Using GPAW with GLLB-SC, we computed the effective electron mass and minimum direct gap of 16 crystals that contain germanium. The table summarizes the results. Geometries were relaxed with PBEsol before the runs reported here.

<table>
<tr><th>crystal</th><th>structure</th><th>electron mass (mₑ)</th><th>minimum direct gap (eV)</th></tr>
<tr><td>GePbSeS</td><td>Pmn2_1</td><td>0.184</td><td>0.9</td></tr>
<tr><td>Ge5SnN8</td><td>I-4</td><td>0.203</td><td>2.7</td></tr>
<tr><td>HfSiGe4N8</td><td>R3m</td><td>0.223</td><td>3.1</td></tr>
<tr><td>Si4GePbN8</td><td>F-43m</td><td>0.217</td><td>3.2</td></tr>
<tr><td>GeSnO4</td><td>I4_1/a</td><td>0.228</td><td>3.3</td></tr>
<tr><td>Mg2GeSnN4</td><td>Pc</td><td>0.255</td><td>3.4</td></tr>
<tr><td>SiGe5N8</td><td>R-3m</td><td>0.231</td><td>3.9</td></tr>
<tr><td>SiGe3O8</td><td>Immm</td><td>0.328</td><td>4.3</td></tr>
<tr><td>ZnGeO3</td><td>R-3</td><td>0.274</td><td>4.6</td></tr>
<tr><td>In2SiGeO7</td><td>Cm</td><td>0.358</td><td>5.0</td></tr>
<tr><td>Si3Ge3N8</td><td>P-6</td><td>0.360</td><td>5.1</td></tr>
<tr><td>Si5GeN8</td><td>F-43m</td><td>0.396</td><td>5.8</td></tr>
<tr><td>SiGeN2O</td><td>P2_1</td><td>0.440</td><td>6.2</td></tr>
<tr><td>GeO2</td><td>P3_221</td><td>0.464</td><td>6.3</td></tr>
<tr><td>Li8SiGeO8</td><td>Amm2</td><td>0.716</td><td>8.0</td></tr>
<tr><td>ZrSi2GeO8</td><td>C2</td><td>0.783</td><td>8.0</td></tr>
</table>

- Looking across the table, effective electron mass and minimum direct gap mostly move together, a larger effective electron mass usually meaning a larger minimum direct gap.
- Despite an effective electron mass of 0.223 mₑ, larger than the 0.217 mₑ of Si4GePbN8, HfSiGe4N8 has a minimum direct gap of 3.1 eV, which is smaller than the 3.2 eV of Si4GePbN8.
- Mean effective electron mass: 0.449 mₑ for the 8 crystals that contain oxygen, 0.259 mₑ for the others.